Calculated electron affinity, ionisation energy and minimum direct gap for films with (10-10) faces

The table below holds calculated values of electron affinity, ionisation energy and minimum direct gap for 11 films with (10-10) faces. All of them come from HSE06 runs in the unnamed code. A relaxation with PBEsol provides the crystal structures used here.

| crystal | crystal structure | film | electron affinity (eV) | ionisation energy (eV) | minimum direct gap (eV) |
|---|---|---|---|---|---|
| Sr3P2(10-10) | P-3m1 | 17.6 Å | 3.2 | 3.725 | 0.488 |
| Al4As3N(10-10) | – | 14 Å, N at the surface | 3.5 | 5.137 | 1.628 |
| ScGaN2(10-10) | R-3m | 5.4 Å | 2.1 | 3.935 | 1.785 |
| Al2Ga3InSb6(10-10) | P31m | 13.1 Å | 3.8 | 5.090 | 1.548 |
| ScInN2(10-10) | R-3m | 3.8 Å | 3.6 | 4.818 | 1.240 |
| AlAs(10-10) | – | 14 Å, As at the surface | 3.7 | 5.809 | 2.324 |
| SiC(10-10) | wurtzite | 8.0 Å, H-capped | 1.7 | 5.589 | 4.223 |
| In6PN5(10-10) | P31m | 16.4 Å | 4.4 | 5.429 | 1.010 |
| Al4As3P(10-10) | – | 14 Å, P at the surface | 3.7 | 5.962 | 2.432 |
| Sc2InN3(10-10) | P-3m1 | 8.4 Å | 3.2 | 3.989 | 0.840 |
| ZnSnF6(10-10) | R-3 | 6.0 Å | 5.6 | 10.221 | 4.667 |

Sr3P2(10-10) shows the smallest minimum direct gap, 0.488 eV, and ZnSnF6(10-10) the largest, 4.667 eV. In most pairs of crystals, the one with the larger minimum direct gap also has the higher ionisation energy. Compare ScGaN2(10-10) with In6PN5(10-10): ScGaN2(10-10) has the larger minimum direct gap (1.785 eV versus 1.010 eV) but the lower ionisation energy (3.935 eV versus 5.429 eV). Of the crystals, 4 contain indium. Their mean minimum direct gap is 1.159 eV, compared with 2.507 eV for the rest.